Listed here are 11 crystals of space group P2/c with their lattice parameter b, lattice parameter c and volume per atom, all calculated at the r2SCAN+rVV10 level using the unnamed code.

| crystal | b (Å) | c (Å) | volume per atom (Å³) |
|---|---|---|---|
| HfCl4 | 7.31 | 6.17 | 26.8 |
| NiWSe4 | 6.93 | 6.05 | 18.9 |
| LaTaO4 | 5.69 | 5.47 | 13.7 |
| SnSiO3 | 4.73 | 5.36 | 13.1 |
| YTaO4 | 5.43 | 5.29 | 12.1 |
| TaInO4 | 5.78 | 5.15 | 12.0 |
| NbNiO4 | 5.41 | 5.01 | 10.2 |
| MnWO4 | 5.72 | 4.97 | 11.3 |
| TaGaO4 | 5.56 | 4.95 | 10.5 |
| MgWO4 | 5.67 | 4.91 | 10.8 |
| ZnMoO4 | 5.71 | 4.86 | 10.8 |

In most cases a crystal with a larger lattice parameter c also has a larger volume per atom. Compare NbNiO4 and MgWO4: 5.01 Å against 4.91 Å for the lattice parameter c, but 10.2 Å³ against 10.8 Å³ for the volume per atom, so the volume per atom of NbNiO4 is smaller despite its larger lattice parameter c. HfCl4 has the largest volume per atom in the table (26.8 Å³), and NbNiO4 the smallest volume per atom (10.2 Å³).